Calculations with r2SCAN, run in VASP 6.6.1, provide the mean nearest-neighbour distance, formation energy and minimum direct gap of the 9 crystals that contain phosphorus in the table below. We take the mean atomic mass from the chemical formula. No calculation is needed for it.

| crystal | mean nearest-neighbour distance (Å) | formation energy (eV/atom) | mean atomic mass (u) | minimum direct gap (eV) |
|---|---|---|---|---|
| InPO4 (P3_121) | 1.6192 | -2.2018 | 35.0 | 3.894 |
| P2O5 (Fdd2) | 1.4992 | -2.1645 | 20.3 | 6.426 |
| Li3PS4 (I-42m) | 2.1965 | -1.0984 | 22.5 | 3.309 |
| Al4AsP3 (I-42m) | 2.3800 | -0.7161 | 34.5 | 1.870 |
| Al4Ga2As3P3 (Pm) | 2.3876 | -0.6131 | 47.1 | 1.729 |
| In5As4P (R3m) | 2.6170 | -0.3843 | 90.5 | 0.218 |
| In6As5P (P3m1) | 2.6208 | -0.3824 | 91.2 | 0.198 |
| ZnSiP2 (P-4m2) | 2.2913 | -0.3530 | 38.9 | 1.013 |
| B6P (R-3m) | 1.7649 | -0.3292 | 13.7 | 2.751 |

Of all entries, P2O5 has the largest minimum direct gap, at 6.426 eV, and In6As5P the smallest minimum direct gap, at 0.198 eV. The mean nearest-neighbour distance and the minimum direct gap tend to move in opposite directions: a larger mean nearest-neighbour distance usually comes with a smaller minimum direct gap. The tendency does not hold for Li3PS4 and B6P. Although Li3PS4 has a larger mean nearest-neighbour distance (2.1965 Å against 1.7649 Å), its minimum direct gap is larger than that of B6P (3.309 eV against 2.751 eV). On average, the minimum direct gap is 1.004 eV for the 4 crystals that contain arsenic and 3.479 eV for the rest.